Here we have 13 crystals of three elements, and for each one the table lists the bulk modulus, Young's modulus, formation energy and density, which we calculated with PET-OMat-S in UPET.

| crystal | bulk modulus (GPa) | Young's modulus (GPa) | formation energy (eV/atom) | density (g/cm³) |
|---|---|---|---|---|
| Al2FeCo3 (P-3m1) | 181.13 | 252.94 | −0.43 | 6.855 |
| Si5Ge2Sn (Amm2) | 69.76 | 113.29 | 0.08 | 3.668 |
| ZnCd7Te8 (P3m1) | 34.38 | 35.35 | −0.45 | 5.476 |
| Mn3CdTe4 (P-3m1) | 37.26 | 32.30 | −0.14 | 6.585 |
| Ca2AsBr (P-6m2) | 30.91 | 22.61 | −1.43 | 2.908 |
| CoNi3B4 (Pm) | 267.17 | 294.02 | −0.27 | 7.253 |
| FeNi6Pt (P4/mmm) | 193.04 | 231.97 | −0.07 | 10.826 |
| Au3SiSn3 (Cm) | 63.77 | 35.86 | −0.08 | 9.866 |
| La2CdCu (P4/mmm) | 45.70 | 49.51 | −0.24 | 6.874 |
| Ga2BP3 (I-4m2) | 98.69 | 156.98 | −0.23 | 3.850 |
| HfAlAu (half-Heusler) | 128.18 | 131.55 | −0.53 | 10.783 |
| In2PtBi2 (C2/c) | 53.76 | 43.38 | −0.19 | 10.562 |
| HfW4C5 (R-3m) | 312.49 | 378.16 | −0.03 | 14.857 |

For Young's modulus, the two ends are HfW4C5 at 378.16 GPa and Ca2AsBr at 22.61 GPa. A crystal with a higher bulk modulus here usually also has a higher Young's modulus, though it isn't a strict rule. Against the trend, Au3SiSn3 has a higher bulk modulus than La2CdCu, 63.77 GPa against 45.70 GPa, and a Young's modulus that is lower, 35.86 GPa against 49.51 GPa.